Below are 8 crystals of space group I-4. For each, the table gives mean nearest-neighbour distance and band gap as calculated with r2SCAN in VASP 6.6.1.

| crystal | mean nearest-neighbour distance (Å) | band gap (eV) |
|---|---|---|
| Zn2AlPN4 | 1.777 | 3.49 |
| Zn2GaPN4 | 1.785 | 2.88 |
| Al2CdSe4 | 2.436 | 2.66 |
| Zn2InPN4 | 1.816 | 1.84 |
| CuAuRe2O8 | 1.844 | 0.77 |
| CdAgAuSiSe4 | 2.429 | 0.36 |
| ZnCu2PbS4 | 2.335 | 0.00 |
| ZnAu2GeTe4 | 2.669 | 0.00 |

For mean nearest-neighbour distance, the top value is 2.669 Å, for ZnAu2GeTe4. The bottom value is 1.777 Å, for Zn2AlPN4. A larger band gap mostly goes with a smaller mean nearest-neighbour distance in this table. Compare Al2CdSe4 with CuAuRe2O8. Al2CdSe4 has the larger band gap (2.66 eV against 0.77 eV), but its mean nearest-neighbour distance is larger (2.436 Å against 1.844 Å).